The following table gives calculated values of elastic constant C12, elastic constant C33 and maximum zone-centre phonon frequency without LO shift for 10 crystals of two elements. The calculations were carried out in SevenNet at the SevenNet-l3i5 level.

```
crystal	structure	C12 (GPa)	C33 (GPa)	max. phonon at Γ, no LO shift (cm⁻¹)
Al2Re	CdI2 type	251	472	377
Ta8C5	R-3m	164	366	623
CoAg	WC type	144	214	238
InNi3	I4/mmm	119	171	239
Co6Cu	R-3m	112	330	282
Nb8C5	R-3m	112	319	602
CrPb2	P6_222	47	54	111
InAs	wurtzite	36	81	202
Y6O	P-31m	23	52	384
SiO2	P4_12_12	3	46	1173
```

Of all the crystals listed, Al2Re shows the highest elastic constant C33 (472 GPa) and SiO2 the lowest (46 GPa). A general tendency emerges from the data, in that a higher elastic constant C12 is usually found in crystals with a higher elastic constant C33. An exception to the trend appears when Co6Cu is compared with CoAg. The elastic constant C33 of Co6Cu, 330 GPa, is higher than that of CoAg, 214 GPa, and still its elastic constant C12 is lower, 112 GPa against 144 GPa.